The maximum zone-centre phonon frequency without LO shift and mean nearest-neighbour distance of crystals of space group C222

Using UPET 0.3.1 and PET-OMat-S, I worked out the maximum zone-centre phonon frequency without LO shift and mean nearest-neighbour distance of 10 crystals of space group C222. The results are gathered in the table. Unlike the other values, the mean atomic mass comes straight from the chemical formula.

```
crystal     max. phonon at Γ, no LO shift (cm⁻¹)  mean atomic mass (u)  mean nearest-neighbour distance (Å)
HfV2O6                                     954.6                  41.8                               1.8268
Zr2HfTiO8                                  791.3                  44.7                               2.0248
TiAl8Ag3                                   351.6                  48.9                               2.7031
HfNb2O6                                    894.5                  51.1                               1.9339
ZrTaNb2Si8                                 411.4                  56.9                               2.5892
In3Ge2BiS8                                 289.7                  68.2                               2.6235
Ta2NbAl6                                   336.2                  68.5                               2.7249
TiAl8Pt3                                   391.1                  70.7                               2.6395
ZnFeSn8                                    202.7                 107.1                               2.7139
AuSn2Sb2                                   114.1                 135.6                               2.9461
```

Of all the crystals in the table, HfV2O6 has the highest maximum zone-centre phonon frequency without LO shift, 954.6 cm⁻¹. The lowest maximum zone-centre phonon frequency without LO shift, 114.1 cm⁻¹, belongs to AuSn2Sb2. The maximum zone-centre phonon frequency without LO shift and the mean nearest-neighbour distance largely move against each other: the higher the one, the smaller the other, as a rule. The tendency does not hold for TiAl8Ag3 compared with In3Ge2BiS8. Although the maximum zone-centre phonon frequency without LO shift of TiAl8Ag3 is higher (351.6 cm⁻¹ against 289.7 cm⁻¹), its mean nearest-neighbour distance, 2.7031 Å, is larger than the 2.6235 Å of In3Ge2BiS8. Splitting the table in two, I get a mean maximum zone-centre phonon frequency without LO shift of 880.1 cm⁻¹ for the 3 crystals that contain hafnium and of 299.5 cm⁻¹ for the rest.